**Calculated maximum atomic spin moment and maximum gap near the Fermi level of point defects in crystals that contain caesium**

The table below lists the maximum atomic spin moment and maximum gap near the Fermi level of 6 point defects in crystals that contain caesium, calculated with PBE+D3(BJ) in CP2K. Structures used here had been relaxed beforehand with PBEsol.

<table>
<tr><th>crystal</th><th>crystal structure</th><th>defect</th><th>max. spin moment of an atom (μB)</th><th>max. gap near the Fermi level (eV)</th></tr>
<tr><td>CsCl</td><td>rock salt</td><td>Cl interstitial, cell of 33 atoms</td><td>0.429</td><td>4.5</td></tr>
<tr><td>Cs2SnBr6</td><td>Fm-3m</td><td>16.7% Se</td><td>0.847</td><td>2.0</td></tr>
<tr><td>Cs2NaAlCl6</td><td>Fm-3m</td><td>H interstitial, cell of 31 atoms</td><td>0.337</td><td>1.7</td></tr>
<tr><td>CsICl2</td><td>R-3m</td><td>S-doped, cell of 32 atoms</td><td>0.732</td><td>1.6</td></tr>
<tr><td>CsAgO</td><td>I4/mmm</td><td>25% Pb</td><td>0.711</td><td>1.1</td></tr>
<tr><td>Cs2SiAs2</td><td>Ibam</td><td>25% Sn</td><td>0.663</td><td>0.4</td></tr>
</table>

- Maximum gap near the Fermi level and maximum atomic spin moment do not appear to be related in any clear way here.
- Averaged over the 3 crystals that contain chlorine, the maximum gap near the Fermi level is 2.6 eV, against 1.2 eV for the rest.
- At the top of the maximum gap near the Fermi level range sits the Cl interstitial in CsCl with 4.5 eV. At the bottom is Cs2SiAs2 with 25% Sn with 0.4 eV.